For 11 crystals of space group Immm that contain platinum we calculated the lattice parameter a, density and lattice parameter b with r2SCAN in the unnamed code. The values are set out in the following table.

| crystal | a (Å) | density (g/cm³) | b (Å) |
|---|---|---|---|
| Co2PtSi6 | 3.806 | 6.575 | 5.604 |
| Ni4PtSi10 | 3.844 | 5.771 | 5.530 |
| Nb2PtSi2 | 3.771 | 9.497 | 5.227 |
| Na2PtO2 | 3.138 | 6.706 | 4.571 |
| Au2Pt | 2.865 | 19.520 | 4.063 |
| Pt2W | 2.771 | 20.951 | 3.957 |
| PtRh2 | 2.721 | 15.586 | 3.844 |
| PtRu2 | 2.708 | 15.594 | 3.796 |
| VPt2 | 2.722 | 16.951 | 3.792 |
| Li2PtO2 | 3.071 | 7.664 | 3.791 |
| Cu4Pt | 2.678 | 12.091 | 3.537 |

- At the top of the range for density is Pt2W, with 20.951 g/cm³. At the bottom is Ni4PtSi10, with 5.771 g/cm³.
- The data suggest that the density is generally lower for crystals with a larger lattice parameter a.
- Compare Au2Pt with Cu4Pt: lattice parameter a 2.865 Å against 2.678 Å, density 19.520 g/cm³ against 12.091 g/cm³. Here the larger lattice parameter a comes with a higher density, contrary to the tendency.
- Splitting the table, the 3 crystals that contain silicon give a mean density of 7.281 g/cm³ and the others 14.383 g/cm³.